This table holds the density, transverse speed of sound, elastic constant C13 and elastic constant C33 of 19 crystals that contain carbon. All values were computed in MACE 0.3.16 at the MACE-MPA-0 level.

| crystal | structure | density (g/cm³) | transverse speed of sound (km/s) | C13 (GPa) | C33 (GPa) |
|---|---|---|---|---|---|
| Ge7Sn2C3 | P3m1 | 5.6 | 1.68 | 43.4 | 88.8 |
| Zr3C | R-3c | 6.3 | 2.60 | 91.5 | 202.7 |
| TaNbSiC | R3m | 9.1 | 2.40 | 137.2 | 217.3 |
| NbSiC2 | P-4m2 | 4.9 | 2.79 | 117.9 | 219.5 |
| Zr2SeC | P6_3/mmc | 6.8 | 3.60 | 99.6 | 243.9 |
| HfTa2SiC2 | P-3m1 | 12.1 | 2.47 | 142.2 | 250.9 |
| Hf2CN4 | P-3m1 | 8.2 | 2.17 | 104.5 | 259.8 |
| TaSi2C3 | P3m1 | 6.4 | 3.48 | 116.6 | 282.4 |
| Mg2Fe3Co3C2 | P-4m2 | 6.3 | 3.63 | 102.4 | 296.0 |
| RuMoSiC | P3m1 | 8.3 | 3.20 | 146.6 | 359.3 |
| GeSiC2 | P3m1 | 4.5 | 5.25 | 60.4 | 451.7 |
| TiNbWC3 | P3m1 | 9.4 | 4.24 | 239.0 | 489.1 |
| ZrTaPC | P4/mmm | 9.0 | 3.28 | 48.7 | 492.5 |
| Ta2V2WC5 | R-3m | 11.5 | 3.83 | 266.2 | 504.7 |
| TiAlCN | R3m | 4.4 | 5.07 | 84.2 | 512.2 |
| Hf3CN2 | I4/mmm | 13.5 | 3.58 | 164.5 | 535.3 |
| Cr4BC | I422 | 7.1 | 5.40 | 205.2 | 539.3 |
| HfTa2C3 | I4/mmm | 13.8 | 4.09 | 155.7 | 714.0 |
| TaMoC2 | P4/mmm | 11.5 | 4.01 | 208.2 | 722.1 |

- The elastic constant C33 is highest for TaMoC2 (722.1 GPa) and lowest for Ge7Sn2C3 (88.8 GPa).
- Sorting by transverse speed of sound roughly sorts by elastic constant C33 as well, in the same direction.
- Compare GeSiC2 and Hf3CN2: the transverse speed of sound is 5.25 km/s for GeSiC2 and 3.58 km/s for Hf3CN2, while the elastic constant C33 is 451.7 GPa and 535.3 GPa. So here the higher transverse speed of sound goes with the lower elastic constant C33.
- Zr2SeC and RuMoSiC also go against the trend. Zr2SeC has the higher transverse speed of sound (3.60 km/s against 3.20 km/s), yet its elastic constant C33 is lower (243.9 GPa against 359.3 GPa).
- The transverse speed of sound is almost equal for Zr2SeC (3.60 km/s) and Hf3CN2 (3.58 km/s), but the elastic constant C33 is 243.9 GPa for the first and 535.3 GPa for the second.

These calculations say nothing about whether each crystal can be made, and some of them exist only on paper.